Calculated band gaps of crystals of space group P-4m2

This page collects calculated band gaps for 6 crystals of space group P-4m2. The calculations used PBEsol+D3 as implemented in GPAW 26.7.0. Structure relaxation was done earlier, with PBE. Unlike the other columns, the mean atomic mass needs no calculation and follows from the formula.

\begin{tabular}{lrr}
\hline
crystal & band gap (eV) & mean atomic mass (u) \\
\hline
GaAlP2 & 1.5 & 39.66 \\
AlInP2 & 1.5 & 50.94 \\
GaAlAs2 & 0.8 & 61.64 \\
InBAs2 & 0.0 & 68.87 \\
Zn3CdTe2S2 & 0.7 & 78.48 \\
GaAlSb2 & 0.3 & 85.06 \\
\hline
\end{tabular}

The band gap decreases step by step down the group: GaAlP2 1.5 eV, GaAlAs2 0.8 eV, GaAlSb2 0.3 eV. There is a general tendency for the mean atomic mass to be lower in crystals where the band gap is larger. Zn3CdTe2S2 and InBAs2 break the pattern. Zn3CdTe2S2 has the larger band gap, 0.7 eV to 0.0 eV, but its mean atomic mass is higher, 78.48 u to 68.87 u.